The following table lists 13 crystals of space group Imm2 that contain sulfur together with their minimum direct gap, density and volume per atom, values that were obtained from r2SCAN calculations carried out in the unnamed plane-wave code.

| crystal | minimum direct gap (eV) | density (g/cm³) | volume per atom (Å³) |
|---|---|---|---|
| InAsTeS2 | 0.241 | 4.18 | 30.31 |
| CdHg2S3 | 0.337 | 6.54 | 25.82 |
| MgHg2S3 | 0.943 | 5.82 | 24.82 |
| Cd4HgS5 | 1.107 | 5.28 | 25.51 |
| In2Se2S | 1.243 | 4.80 | 29.01 |
| Cd3SeS2 | 1.305 | 5.02 | 26.49 |
| ZnCd2S3 | 1.770 | 4.59 | 23.28 |
| ScInTeS2 | 2.027 | 3.59 | 32.51 |
| Zn2CdS3 | 2.136 | 4.40 | 21.33 |
| Zn3SeS2 | 2.314 | 4.56 | 20.57 |
| Mg2ZnCd2S5 | 2.518 | 3.60 | 23.05 |
| Mg5TeSe3S | 2.616 | 3.20 | 26.87 |
| Mg3SeS2 | 3.630 | 2.51 | 23.83 |

- Of all the crystals listed, Mg3SeS2 shows the largest minimum direct gap (3.630 eV), while the smallest minimum direct gap belongs to InAsTeS2 (0.241 eV).
- Looking across the table, the density is mostly lower where the minimum direct gap is larger, even if this does not hold for every pair of crystals.
- The comparison between Cd3SeS2 and InAsTeS2 does not fit this picture. The minimum direct gap of Cd3SeS2 is 1.305 eV, larger than the 0.241 eV of InAsTeS2, but the density of Cd3SeS2 is higher, at 5.02 g/cm³ compared with 4.18 g/cm³.

Whether all of these crystals can be prepared is not something these calculations reveal, and several of them exist so far only on paper.